**Computed gap between filled and empty levels, change in volume per atom and distance to the site's neighbours for a set of boron-doped crystals that contain nitrogen**

The table below lists the gap between filled and empty levels, change in volume per atom and distance to the site's neighbours of 8 boron-doped crystals that contain nitrogen, all calculated with PBE in VASP 6.6.1.

```
crystal,crystal structure,defect,gap between filled and empty levels (eV),change in volume (%),mean distance to neighbours (Å)
Ge2SiN4,I-42d,"B-doped, cell of 28 atoms",0.0,-2.484,1.601
Mg2SiSnN4,I-4,"B-doped, cell of 32 atoms",0.0,-1.797,1.616
Si3Ge3N8,R3,"B-doped, cell of 28 atoms",0.0,-2.413,1.629
Sn3N4,P6_3/m,"B-doped, cell of 28 atoms",0.0,-9.700,1.632
Al2GaN3,P3m1,"B-doped, cell of 48 atoms",3.0,-2.452,1.681
GaAlN2,Cm,"B-doped, cell of 32 atoms",2.9,-3.552,1.693
GaInN2,P3m1,"B-doped, cell of 36 atoms",0.2,-2.921,1.707
AlGaInN3,P3m1,"B-doped, cell of 24 atoms",0.7,-3.590,1.735
```

As a rule, crystals with a larger gap between filled and empty levels also tend to have a larger distance to the site's neighbours, though the tendency is not strict. A counterexample is provided by B-doped Al2GaN3 and B-doped GaInN2. With a gap between filled and empty levels of 3.0 eV, B-doped Al2GaN3 lies above B-doped GaInN2 at 0.2 eV, but its distance to the site's neighbours, at 1.681 Å, is smaller than the 1.707 Å found for B-doped GaInN2. A useful split is between the 3 crystals that contain aluminium and the others. The mean gap between filled and empty levels is 2.2 eV for the former and 0.0 eV for the latter.